Crystals of space group Cc that contain arsenic: calculated mean nearest-neighbour distance, lattice parameter c and formation energy

The following table gives calculated mean nearest-neighbour distance, lattice parameter c and formation energy for 8 crystals of space group Cc that contain arsenic. The calculations used MACE-MPA-0+D3(BJ) and were carried out in MACE. The mean atomic mass is listed for reference only. It is taken from the formula and was not calculated.

```
crystal   mean nearest-neighbour distance (Å)  c (Å)  mean atomic mass (u)  formation energy (eV/atom)
Ga3SbAs2                                2.489  7.909                    80                      −0.232
ZnSnAsP                                 2.430  7.050                    72                      −0.162
In3AsP2                                 2.571  7.323                    80                      −0.185
GaAl3As4                                2.452  6.951                    56                      −0.400
Al3InAs4                                2.468  7.059                    62                      −0.349
AlIn2As3                                2.519  7.295                    80                      −0.255
Al3AsP2                                 2.370  6.749                    36                      −0.533
Ga3AsP2                                 2.373  6.761                    58                      −0.387
```

Sorting by lattice parameter c and by mean atomic mass gives broadly similar orders, since crystals with a larger lattice parameter c tend to have a higher mean atomic mass. When GaAl3As4 and Ga3AsP2 are compared, the tendency is reversed: GaAl3As4 has the larger lattice parameter c, 6.951 Å against 6.761 Å, yet its mean atomic mass is lower, 56 u against 58 u. Take Al3AsP2 6.749 Å, Ga3AsP2 6.761 Å, In3AsP2 7.323 Å. Here one element steps down its group each time, and the lattice parameter c goes up every time. Of the crystals listed, Ga3SbAs2 has the largest lattice parameter c (7.909 Å) and Al3AsP2 has the smallest lattice parameter c (6.749 Å).